# Calculated band gap and effective electron mass for crystals that contain tin

For 10 crystals that contain tin the band gap and effective electron mass were computed with revPBE, using GPAW, and the results are listed below. All structures used here come from an earlier relaxation with PBE. The mean atomic mass is listed for reference. It is fixed by the formula rather than computed.

| crystal | structure | band gap (eV) | electron mass (mₑ) | mean atomic mass (u) |
|---|---|---|---|---|
| Cs2SnI4Br2 | I4/mmm | 0.5 | 0.36 | 116.88 |
| Si7SnC8 | Pm | 1.5 | 0.35 | 25.71 |
| CaSnF6 | R-3 | 5.6 | 0.82 | 34.10 |
| Zn2SiSnN4 | Pc | 1.5 | 0.19 | 41.70 |
| SrAl2SnO6 | R32 | 0.7 | 0.26 | 35.63 |
| Sc2GeSnTe5 | Cm | 0.6 | 1.16 | 102.14 |
| K2SnI6 | P4/mnc | 0.7 | 0.57 | 106.48 |
| TiGe2SnO6 | Pmm2 | 1.8 | 0.47 | 40.78 |
| TiSnPb2O6 | Fm-3m | 2.6 | 0.31 | 67.70 |
| SiGeSn2O8 | Cmm2 | 1.0 | 0.20 | 38.84 |

The largest effective electron mass in the table belongs to Sc2GeSnTe5 (1.16 mₑ), and the smallest to Zn2SiSnN4 (0.19 mₑ). I could not see any consistent connection between the effective electron masses and the mean atomic masses in this set. Splitting the table helps here: the 3 crystals that contain silicon average 0.25 mₑ in effective electron mass, the others 0.56 mₑ.